**Computed volume per atom and density of selected crystals of space group P-43m**

Calculations with SevenNet-0+D3(BJ) in SevenNet 0.13.0 were carried out for 9 crystals of space group P-43m, and the resulting volume per atom and density are collected below. Mean atomic masses were determined from the formulae and are not outputs of the calculations.

| crystal | volume per atom (Å³) | mean atomic mass (u) | density (g/cm³) |
|---|---|---|---|
| AlGa3P4 | 20.172 | 45.01 | 3.705 |
| VCu3Te4 | 24.045 | 94.00 | 6.491 |
| Ga3InAs4 | 24.199 | 77.96 | 5.349 |
| VCu3Se4 | 20.462 | 69.68 | 5.655 |
| Zn3BeTe4 | 26.502 | 89.44 | 5.604 |
| Ga3AlAs4 | 22.860 | 66.98 | 4.865 |
| VCu3S4 | 18.662 | 46.23 | 4.113 |
| Zn4SeS3 | 20.265 | 54.58 | 4.473 |
| Rb3KNa4Te4 | 40.499 | 74.82 | 3.068 |

The largest volume per atom in the table is found for Rb3KNa4Te4 (40.499 Å³), the smallest for VCu3S4 (18.662 Å³). Crystals with a higher mean atomic mass tend to have a larger volume per atom as well, though not without exceptions. An exception is seen for VCu3Te4 and Rb3KNa4Te4: VCu3Te4 has the higher mean atomic mass of the two (94.00 u against 74.82 u), yet its volume per atom is smaller (24.045 Å³ against 40.499 Å³). Each step down the group raises the volume per atom, as the series VCu3S4 18.662 Å³, VCu3Se4 20.462 Å³, VCu3Te4 24.045 Å³ shows.